Calculations with WC in SIESTA yielded the minimum direct gaps of 8 crystals that contain oxygen, which are listed below. Structural relaxation had been carried out beforehand using r2SCAN. The mean atomic mass is not a calculated quantity but follows directly from the chemical formula.

\begin{tabular}{lrr}
\hline
crystal & minimum direct gap (eV) & mean atomic mass (u) \\
\hline
SiO2 (C2/c) & 6.1 & 20.03 \\
ScNbPb2O6 (Amm2) & 2.7 & 64.83 \\
YAlO3 (R-3c) & 5.0 & 32.78 \\
K2SrC2O6 (R-3m) & 4.0 & 25.98 \\
CO2 (P6\_222) & 6.2 & 14.67 \\
Hf2N2O (C2/c) & 2.0 & 80.20 \\
YScO3 (Imma) & 3.5 & 36.37 \\
HfWO5 (Pm) & 1.7 & 63.19 \\
\hline
\end{tabular}

The largest minimum direct gap in the table is that of CO2, at 6.2 eV, whereas HfWO5, at 1.7 eV, has the smallest. Crystals with a larger minimum direct gap tend to have a lower mean atomic mass. Not all crystals follow this pattern. The minimum direct gap is larger for ScNbPb2O6 (2.7 eV) than for HfWO5 (1.7 eV), whereas the mean atomic mass of ScNbPb2O6 (64.83 u) is higher than that of HfWO5 (63.19 u).